The table lists the work function and mean nearest-neighbour distance of 10 films that contain oxygen, calculated with LDA in VASP.

```
crystal	crystal structure	film	work function (eV)	mean nearest-neighbour distance (Å)
RbFeMo2O8(10-10)	P-3m1	14.6 Å	5.2	1.82
V5Se2O8(100)	–	11 Å, Se at the surface	5.1	1.90
Li3AlMo2O6(100)	C2/m	9.0 Å	4.4	1.92
CoNi2O3(001)	Immm	4.5 Å	5.1	1.93
IrWO4(010)	Cmmm	6.6 Å	5.8	1.96
MgCuO2(001)	I4_1/amd	6.8 Å	4.8	2.00
Mg2ZnO3(100)	P2_1/m	15.3 Å	5.6	2.01
Cd3CuO4(110)	–	14 Å, Cu at the surface	6.0	2.05
LaRhO3(100)	Pnma	8.6 Å	4.4	2.06
BaIrPbO4(001)	–	13 Å, Pb at the surface	4.2	2.16
```

Knowing the work function of a crystal in this table tells little about its mean nearest-neighbour distance. Cd3CuO4(110) has the largest work function in the table, 6.0 eV, and BaIrPbO4(001) has the smallest work function, 4.2 eV.